Table of band gaps for crystals that contain gallium

The table lists the band gaps of 16 crystals that contain gallium, calculated with PBEsol+D3(BJ) in PySCF 2.15.1. Relaxation of the structures had been carried out beforehand with PBEsol. Mean atomic masses are given for reference and were obtained from the formulae, not from the calculations.

```
crystal       structure  mean atomic mass (u)  band gap (eV)
GaAlN2             P3m1                  31.2            2.8
Al3Ga2InN6         P3m1                  34.9            1.1
GaAlP2             P3m1                  39.7            1.4
GaN         zinc blende                  41.9            1.6
AlGaIn2O6         P-6m2                  42.2            1.7
AlGa2P3            P3m1                  43.2            1.5
AlGa2P3           I-4m2                  43.2            1.5
GaP         zinc blende                  50.3            1.5
AlGaIn2S6         P-6m2                  51.9            0.3
GaIn3N4           P-43m                  58.8            0.0
GaAlAs2            P3m1                  61.6            0.7
AlGa2As3           P3m1                  65.2            0.7
GaIn3P4           P-43m                  67.3            0.7
AlGaIn2Se6        P-6m2                  80.0            0.0
AlGa2Sb3           P3m1                  88.6            0.2
GaIn3Sb4          P-43m                 112.7            0.0
```

A higher mean atomic mass mostly goes with a smaller band gap. The tendency does not hold for AlGaIn2O6 compared with Al3Ga2InN6. With mean atomic mass values of 42.2 u and 34.9 u, their band gaps are 1.7 eV and 1.1 eV, so the band gap of AlGaIn2O6 is larger. With one element moved down its group and the rest kept, the band gap drops step by step (AlGaIn2O6 1.7 eV, AlGaIn2S6 0.3 eV, AlGaIn2Se6 0.0 eV). Among the 7 crystals that contain indium, the band gap averages 0.5 eV, against 1.3 eV among the others.